**Results for crystals of space group C2/m: band gaps**

This table holds band gaps for 11 crystals of space group C2/m. The values come from PBE+rVV10L calculations run in VASP 6.6.1. These calculations start from structures that had already been relaxed with PBE+D3(BJ). The mean atomic mass is not a result of the calculations. It follows directly from the formula.

<table>
<tr><th>crystal</th><th>band gap (eV)</th><th>mean atomic mass (u)</th></tr>
<tr><td>As2S3</td><td>0.83</td><td>49</td></tr>
<tr><td>WMoS4</td><td>0.81</td><td>68</td></tr>
<tr><td>Sb2S3</td><td>0.75</td><td>68</td></tr>
<tr><td>Sn3Se4S2</td><td>0.61</td><td>82</td></tr>
<tr><td>As2Se3</td><td>0.50</td><td>77</td></tr>
<tr><td>ZrSeS</td><td>0.36</td><td>67</td></tr>
<tr><td>As2Te3</td><td>0.16</td><td>107</td></tr>
<tr><td>TiSnS4</td><td>0.00</td><td>49</td></tr>
<tr><td>NbTe2</td><td>0.00</td><td>116</td></tr>
<tr><td>TiSnSe2S2</td><td>0.00</td><td>65</td></tr>
<tr><td>VWS4</td><td>0.00</td><td>61</td></tr>
</table>

The band gap drops steadily along As2S3 0.83 eV, As2Se3 0.50 eV, As2Te3 0.16 eV, where a single element is replaced by the next one down its group. The mean atomic masses do not follow the band gaps in any recognisable pattern.